**Calculated effective hole mass and formation energy for crystals of space group R3m**

Calculations with vdW-DF-C09, performed in SIESTA 5.4.2, provide the effective hole mass and formation energy of the 9 crystals of space group R3m tabulated below.

| crystal | hole mass (mₑ) | formation energy (eV/atom) |
|---|---|---|
| SiGe4SnN8 | 0.714 | -0.2992 |
| MgSn7O8 | 1.856 | -1.4984 |
| InBSbP | 0.150 | 0.1275 |
| NaCNO | 2.268 | -1.0906 |
| InSb3S6 | 0.423 | -0.5217 |
| Al5As2P3 | 0.350 | -0.5394 |
| Mg4SnTeSe4 | 0.626 | -1.0885 |
| Al2TeSe | 0.313 | -0.5129 |
| ZnSiN2 | 0.554 | -0.8079 |

The highest formation energy in the table belongs to InBSbP (0.1275 eV/atom), whereas the lowest formation energy is found for MgSn7O8 (-1.4984 eV/atom). Ordering the crystals by formation energy shows that the effective hole mass mostly runs the other way. Those with a higher formation energy usually have a smaller effective hole mass. The trend does not hold for all pairs. The formation energy of SiGe4SnN8 is higher than that of Al5As2P3 (-0.2992 eV/atom against -0.5394 eV/atom), but its effective hole mass is larger (0.714 mₑ against 0.350 mₑ). Although the formation energy of NaCNO (-1.0906 eV/atom) is close to that of Mg4SnTeSe4 (-1.0885 eV/atom), the two differ clearly in effective hole mass, with 2.268 mₑ against 0.626 mₑ.